## Table of maximum shift of a host atom, outward shift of the neighbours and defect formation energy for point defects in crystals that contain lithium

The values below were calculated, not measured. They cover maximum shift of a host atom, outward shift of the neighbours and defect formation energy for 9 point defects in crystals that contain lithium and were obtained with PET-OMat-S in UPET.

\begin{tabular}{lrrrrr}
\hline
crystal & crystal structure & defect & max. shift of a host atom (Å) & mean outward shift of neighbours (Å) & defect formation energy (eV) \\
\hline
LiGdSe2 & R-3m & Li vacancy, cell of 27 atoms & 0.109 & 0.1 & 2.64 \\
Li2BrCl & R-3m & Cl-on-Br antisite, cell of 28 atoms & 0.108 & -0.1 & -0.62 \\
Li2ReCl6 & – & Re vacancy, sheet, cell of 35 atoms & 0.579 & 0.5 & 5.96 \\
Li2AuGe & F-43m & Li-on-Au antisite, cell of 32 atoms & 0.040 & 0.0 & 0.64 \\
LiH & rock salt & Li vacancy, cell of 53 atoms & 0.159 & 0.2 & 1.97 \\
KLiTe & P4/nmm & Te vacancy, +1.5\% biaxial strain in the (001) plane, cell of 23 atoms & 0.038 & 0.0 & 4.02 \\
NaLiNb2O6 & R3 & Li-on-Nb antisite (site 2 of 2), cell of 40 atoms & 0.666 & 0.3 & 10.95 \\
LiScSn & half-Heusler & Sc vacancy, cell of 23 atoms & 0.828 & -0.8 & 0.71 \\
LiAl2Rh & I4/mmm & Al-on-Li antisite, +2\% biaxial strain in the (001) plane, cell of 32 atoms & 0.104 & 0.0 & 0.79 \\
\hline
\end{tabular}

Where the defect formation energy was higher, the outward shift of the neighbours was mostly larger too. The comparison of the Te vacancy in KLiTe with the Li vacancy in LiH ran the other way. With 4.02 eV against 1.97 eV, the Te vacancy in KLiTe had the higher defect formation energy, yet its outward shift of the neighbours of 0.0 Å was smaller than the 0.2 Å of the Li vacancy in LiH. Of the crystals listed, the Re vacancy in Li2ReCl6 had the largest outward shift of the neighbours, 0.5 Å, and the Sc vacancy in LiScSn the smallest outward shift of the neighbours, -0.8 Å.

Only neutral defects were considered. Their energies assume exchange of atoms with the pure elements.